This table brings together the density of states near the Fermi level and work function of 13 films that contain silicon. The numbers come from calculations with PW91 in GPAW. The geometries used here come from an earlier relaxation with PBE.

```
crystal,crystal structure,film,DOS within 0.2 eV of the Fermi level (states/eV per atom),work function (eV)
WSi2(110),I4/mmm,6.9 Å,0.72,4.366
TaWSi2Ge2(100),–,"8 Å, Ge at the surface",0.68,4.327
TiSi(010),–,"13 Å, Ti at the surface",0.67,3.580
MnSi(001),P2_13,6.8 Å,0.59,4.329
HfTiSi4(001),–,"9 Å, Hf at the surface",0.59,3.628
TaWSi2GeSn(100),–,"8 Å, Sn at the surface",0.57,4.475
CoNiSiGe(001),P2_1/m,17.8 Å,0.56,4.473
TiSi2(010),Fddd,8.3 Å,0.53,4.532
CoSi2(111),–,"12 Å, Si at the surface",0.53,4.958
TaWSi2GeC(100),–,"8 Å, C at the surface",0.52,4.548
CoNiSi2(100),Pmn2_1,9.5 Å,0.43,4.718
Si3Ge4SnPbC(010),Cm,5.8 Å,0.42,4.461
Ni2SiGe(110),Pmm2,9.1 Å,0.29,4.690
```

Among these crystals, CoSi2(111) has the largest work function, at 4.958 eV, while TiSi(010) has the smallest work function, at 3.580 eV. Sorting the table by density of states near the Fermi level shows that the work function mostly goes the other way, so a higher density of states near the Fermi level tends to go with a smaller work function. Not every crystal fits, though. CoSi2(111) has a density of states near the Fermi level of 0.53 states/eV per atom against 0.42 states/eV per atom for Si3Ge4SnPbC(010), but its work function, at 4.958 eV, is larger than the 4.461 eV of Si3Ge4SnPbC(010). The same happens with WSi2(110) and HfTiSi4(001). Although WSi2(110) has the higher density of states near the Fermi level of the two (0.72 states/eV per atom versus 0.59 states/eV per atom), its work function is larger, with 4.366 eV for WSi2(110) against 3.628 eV for HfTiSi4(001). For the 3 entries that contain titanium, the mean work function comes to 3.913 eV, while the remaining crystals average 4.534 eV.